Calculations with PET-OMat-S in UPET were carried out for 17 crystals that contain boron. The table gives the resulting density and elastic constant C12.

```
crystal            density (g/cm³)  C12 (GPa)
BPO4 (I-4)                    2.66        −38
Na4BN2Cl (P4/mmm)             1.32         16
Sc3BBi (Pm-3m)                5.70         25
GaIn2BSb4 (R3m)               5.49         32
HfB (rock salt)              11.18         35
LiMg4B3N6 (Im-3m)             2.47         43
B6Sb5P (P3m1)                 5.66         51
GaB3P4 (P-43m)                3.39         76
Mg2WB6 (P6/mmm)               5.92         79
VWB4 (P-6m2)                  8.72        110
ZrAg3B2 (P6/mmm)              8.23        117
NbWB4 (P-6m2)                 9.24        121
B6PN5 (R3)                    3.33        132
YCoAgB2 (I-4m2)               7.20        133
Al3BN4 (P-43m)                3.26        144
LaGdB8C4 (I4/mmm)             5.48        228
B4As2PN (R3m)                 4.31        311
```

In this table, the elastic constant C12 shows no clear dependence on the density. GaIn2BSb4 and LaGdB8C4 have nearly the same density (5.49 g/cm³ and 5.48 g/cm³), yet their elastic constants C12 differ clearly, at 32 GPa and 228 GPa. The highest elastic constant C12 in the table belongs to B4As2PN (311 GPa), the lowest to BPO4 (−38 GPa).